# Calculated density of states near the Fermi level and Fermi velocity for crystals that contain nitrogen

For 16 crystals that contain nitrogen, the density of states near the Fermi level and Fermi velocity were calculated with WC, using Quantum ESPRESSO 7.5, and the results are collected in the following table. Structural relaxation was carried out beforehand, with r2SCAN. Unlike the other columns, the mean atomic mass is not calculated but taken from the formula.

| crystal | structure | mean atomic mass (u) | DOS within 0.2 eV of the Fermi level (states/eV per atom) | mean Fermi velocity (×10⁵ m/s) |
|---|---|---|---|---|
| NbVN2 | P-6m2 | 43 | 0.2 | 2.406 |
| CdSiN2 | R-3m | 42 | 0.2 | 2.421 |
| TiVN2 | Pmm2 | 32 | 0.8 | 2.136 |
| TiWCN | R3m | 64 | 0.3 | 6.226 |
| ZrTiN2 | P4/mmm | 42 | 0.4 | 7.338 |
| VN | wurtzite | 32 | 0.5 | 2.377 |
| VWN2 | Pmm2 | 66 | 0.5 | 3.895 |
| TaWN2 | P3m1 | 98 | 0.8 | 2.764 |
| ZrTiN2 | R-3m | 42 | 0.4 | 6.757 |
| BaZrN2 | R-3m | 64 | 0.2 | 2.837 |
| TiVCN | P4/mmm | 31 | 0.5 | 4.786 |
| CdGeN2 | R-3m | 53 | 0.2 | 2.620 |
| ZrMoCN | R3m | 53 | 0.4 | 4.890 |
| VMoN2 | Pmm2 | 44 | 0.5 | 3.790 |
| KN2 | I4/mmm | 22 | 0.6 | 3.304 |
| TiMoCN | R3m | 42 | 0.4 | 5.266 |

ZrTiN2 (P4/mmm) shows the highest Fermi velocity in the table (7.338 ×10⁵ m/s), while the lowest belongs to TiVN2 (2.136 ×10⁵ m/s). The Fermi velocity does not follow the mean atomic mass in any evident way here. A mean Fermi velocity of 5.418 ×10⁵ m/s is found for the 6 crystals that contain titanium, compared with 3.130 ×10⁵ m/s for the rest.